## Crystals of the CdI2 type: lattice parameter a and formation energy

This brief covers 6 crystals of the CdI2 type. The lattice parameter a and formation energy in the table come from my AM05 calculations in SIESTA. The mean atomic mass needs no calculation. It is fixed by the formula.

| crystal | mean atomic mass (u) | a (Å) | formation energy (eV/atom) |
|---|---|---|---|
| Li2F | 11.0 | 2.8958 | -1.877 |
| Ag2F | 78.2 | 2.9920 | -0.676 |
| NbMo2 | 94.9 | 3.0272 | 0.319 |
| CoTe2 | 104.7 | 3.7436 | -0.097 |
| NiTe2 | 104.6 | 3.8414 | -0.125 |
| PtTe2 | 150.1 | 4.0579 | -0.281 |

The mean atomic mass and the lattice parameter a tend to rise together in this table. I note an exception in CoTe2 and NiTe2. The mean atomic mass is 104.7 u for CoTe2 and 104.6 u for NiTe2, and the lattice parameter a is 3.7436 Å and 3.8414 Å, so the lattice parameter a of CoTe2 is smaller. Averaged over the 3 crystals that contain tellurium, the lattice parameter a is 3.8810 Å, against 2.9717 Å for the rest.